The band gap and refractive index of crystals that contain germanium

The table below lists the band gap and refractive index of 17 crystals that contain germanium. All values were calculated with r2SCAN+D3(BJ) in the unnamed plane-wave code.

```
crystal            band gap (eV)  long-wavelength refractive index
GeSe2 (I-42d)              1.849                              2.62
GeN2 (Pa-3)                3.066                              2.57
Zn2Ge2AsP3 (C2)            1.347                              3.32
Mg2GeSnO6 (C2/m)           3.268                              1.93
In2Ge2O7 (C2/m)            2.806                              1.89
GeC (P3m1)                 2.372                              2.74
Ca2SiGeN4 (I-4)            4.391                              2.22
GeO2 (P3_121)              4.245                              1.73
Sr2SiGeO6 (Fm-3m)          2.226                              1.97
Ge3N4 (P6_3/m)             2.747                              2.18
Si3GeO8 (C2/m)             4.999                              1.85
Ge3N4 (I-43d)              2.490                              2.30
MgGeO3 (Cmcm)              3.782                              1.91
HfGe2N4 (I-42d)            3.163                              2.56
GeO2 (Pbcn)                2.912                              2.02
Zr2SiGeO8 (I-4m2)          5.276                              2.00
HfGeO4 (P6_3mc)            5.199                              1.49
```

There is a tendency here: a larger band gap usually goes along with a lower refractive index. Here is one case that does not fit: the band gap is 4.391 eV for Ca2SiGeN4 and 2.806 eV for In2Ge2O7, while the refractive index is 2.22 for Ca2SiGeN4 and 1.89 for In2Ge2O7, so Ca2SiGeN4 has the higher refractive index of the two. We find the same kind of exception for GeN2 and Sr2SiGeO6. With 3.066 eV, GeN2 has the larger band gap, while Sr2SiGeO6 has 2.226 eV. The refractive index of GeN2, however, is higher: 2.57 against 1.97 for Sr2SiGeO6. The largest band gap belongs to Zr2SiGeO8 (5.276 eV), and the smallest to Zn2Ge2AsP3 (1.347 eV). Averaged over the 4 crystals that contain silicon, the band gap is 4.223 eV. Over all the others, it is 3.019 eV.